### Table of maximum atomic spin moment and gap between filled and empty levels for point defects in crystals that contain aluminium

For 7 point defects in crystals that contain aluminium we computed the maximum atomic spin moment and gap between filled and empty levels at the LDA level in Quantum ESPRESSO 7.5. The results are given in the following table. Before these calculations, all structures were relaxed with r2SCAN.

| crystal | crystal structure | defect | max. spin moment of an atom (μB) | gap between filled and empty levels (eV) |
|---|---|---|---|---|
| YAl3O6 | R3 | 8.33% Ge | 0.2 | 0.000 |
| AlN | wurtzite | 4.17% C | 0.3 | 0.230 |
| Al2O3 | R3m | Al vacancy (5-fold site), cell of 34 atoms | 0.4 | 0.000 |
| ScAlO3 | R3c | Sn-doped, cell of 40 atoms | 0.1 | 0.087 |
| Al4CdO7 | C2/c | 12.5% Hg | 0.2 | 0.179 |
| ScAlN2 | P4/mmm | Al vacancy, cell of 31 atoms | 0.1 | 0.000 |
| Na7Al3O8 | P-1 | Al vacancy (site 3 of 3), cell of 35 atoms | 0.7 | 0.069 |

In this table there is no clear relation between the maximum atomic spin moment and the gap between filled and empty levels.